Table of mean nearest-neighbour distances for crystals of space group I-4m2

With PET-MAD-S 1.6 in UPET, we calculate the mean nearest-neighbour distances of 12 crystals of space group I-4m2 and list them below. The formula gives the mean atomic mass directly, independent of the calculations. These calculations do not show which of the crystals can actually be made, and some are known only on paper.

```
crystal    mean nearest-neighbour distance (Å)  mean atomic mass (u)
WSi2SnO8                                 1.707                  40.6
AlGa4N5                                  1.931                  37.6
VMoC                                     1.989                  53.0
NbWO4                                    1.992                  56.8
HfWO4                                    2.020                  71.1
TiSeSN2                                  2.084                  37.4
Zn4PbS5                                  2.394                  62.9
CoNiCuMo                                 2.532                  69.3
In5SbP4                                  2.591                  82.0
In5As4P                                  2.619                  90.5
AlCuPt2                                  2.640                 120.2
Cd3Hg2Te5                                2.840                 137.6
```

The mean nearest-neighbour distance and the mean atomic mass mostly go up together in this table. Compare TiSeSN2 and VMoC. The mean nearest-neighbour distance of TiSeSN2 is larger, 2.084 Å against 1.989 Å, but its mean atomic mass is lower: 37.4 u against 53.0 u. We find the largest mean nearest-neighbour distance for Cd3Hg2Te5, at 2.840 Å, and the smallest mean nearest-neighbour distance for WSi2SnO8, at 1.707 Å.